**Computed band gap, ionisation energy and electron affinity for films with (100) faces**

Listed below are 12 films with (100) faces together with their band gap, ionisation energy and electron affinity, as calculated with PBE0@PBE using GPAW. All calculations start from structures relaxed beforehand with PBE.

\begin{tabular}{lrrrrr}
\hline
crystal & crystal structure & film & band gap (eV) & ionisation energy (eV) & electron affinity (eV) \\
\hline
AlIn2As3(100) & I-4m2 & 8.5 Å & 2.2 & 5.72 & 3.513 \\
CsNa2BO3(100) & – & 9 Å, O at the surface & 4.1 & 5.74 & 1.671 \\
GaAlAs2(100) & C2 & 14.2 Å & 2.1 & 5.87 & 3.732 \\
AlGa2P2N(100) & Imm2 & 3.6 Å & 2.7 & 6.16 & 3.485 \\
Tl2CdSnTe4(100) & I-42m & 8.7 Å & 2.2 & 6.17 & 3.963 \\
SrCaH4(100) & Pmn2\_1 & 3.7 Å & 5.3 & 6.18 & 0.872 \\
AlGa4P5(100) & Imm2 & 5.8 Å & 1.8 & 6.27 & 4.467 \\
Cd3TeSeS(100) & Imm2 & 4.4 Å & 3.1 & 6.28 & 3.199 \\
AlGa2P3(100) & Cmc2\_1 & 11.6 Å & 3.1 & 6.33 & 3.252 \\
Si2CN4(100) & Aea2 & 13.8 Å & 5.9 & 7.84 & 1.974 \\
Al2O3(100) & C2/m & 5.8 Å & 6.7 & 8.76 & 2.042 \\
CaCdF4(100) & Pmmn & 7.8 Å & 6.7 & 9.20 & 2.517 \\
\hline
\end{tabular}

The mean band gap is 2.4 eV among the 4 crystals that contain gallium and 4.5 eV among the others. The band gap and the electron affinity tend to move in opposite directions: where the band gap is larger, the electron affinity is mostly smaller. The comparison of CaCdF4(100) with CsNa2BO3(100) departs from the trend: the band gap is 6.7 eV for CaCdF4(100) and 4.1 eV for CsNa2BO3(100), but the electron affinity is 2.517 eV and 1.671 eV, so CaCdF4(100) has the larger value.